**Calculated lattice parameter a and density for crystals of space group P4mm**

I ran CHGNet 0.3.0+D3(BJ) calculations in the chgnet package for 6 crystals of space group P4mm, and the table gives their lattice parameter a and density.

| crystal | a (Å) | density (g/cm³) |
|---|---|---|
| KNbO3 | 4.0100 | 4.482 |
| BaTiO3 | 3.9837 | 5.908 |
| MgSn5O6 | 3.8310 | 5.929 |
| MgCdSnO3 | 3.9489 | 6.103 |
| CdSnO2 | 3.9159 | 6.905 |
| ZrTiPb2O6 | 5.6727 | 7.781 |

The largest lattice parameter a in the table belongs to ZrTiPb2O6 (5.6727 Å), the smallest to MgSn5O6 (3.8310 Å). Knowing the lattice parameter a of a crystal in this set says little about its density. Although KNbO3 and MgCdSnO3 match closely in lattice parameter a (4.0100 Å against 3.9489 Å), their density is clearly different (4.482 g/cm³ against 6.103 g/cm³). I split the table into the 3 crystals that contain tin and the others. The mean lattice parameter a is 3.8986 Å in the first group and 4.5555 Å in the second.